Crystals that contain nitrogen compared by band gaps

Here we turn to 8 crystals that contain nitrogen. Their band gaps, as calculated with PBE in SIESTA, are listed in the table that follows. The column for the mean atomic mass requires no calculation, as it is given by the formula of each crystal.

| crystal | structure | band gap (eV) | mean atomic mass (u) |
|---|---|---|---|
| Sc5AlN6 | P31m | 0.7 | 28.0 |
| ScAlGaN3 | I4mm | 0.8 | 30.6 |
| Mg6Cd2CN | P4/mmm | 0.0 | 39.7 |
| YSc3In3N7 | I4mm | 0.2 | 47.6 |
| Ba2Ti2N3F3 | Cm | 0.0 | 46.9 |
| Zr3CrN4 | R-3m | 0.0 | 47.7 |
| GaAlN2 | Pca2_1 | 2.9 | 31.2 |
| Zr4C3N | R-3m | 0.0 | 51.9 |

The table suggests that the mean atomic mass generally runs against the band gap: crystals whose band gap is larger mostly have a mean atomic mass that is lower. The tendency does not hold for YSc3In3N7 and Mg6Cd2CN. With a larger band gap (0.2 eV against 0.0 eV), YSc3In3N7 still has a higher mean atomic mass (47.6 u against 39.7 u). The crystals GaAlN2 and Sc5AlN6 also go against the tendency. With 2.9 eV against 0.7 eV, GaAlN2 has the larger band gap of the two, but its mean atomic mass (31.2 u) is higher than the 28.0 u of Sc5AlN6. Averaging over the 3 crystals that contain aluminium, we obtain a band gap of 1.5 eV, whereas the rest of the table gives 0.0 eV.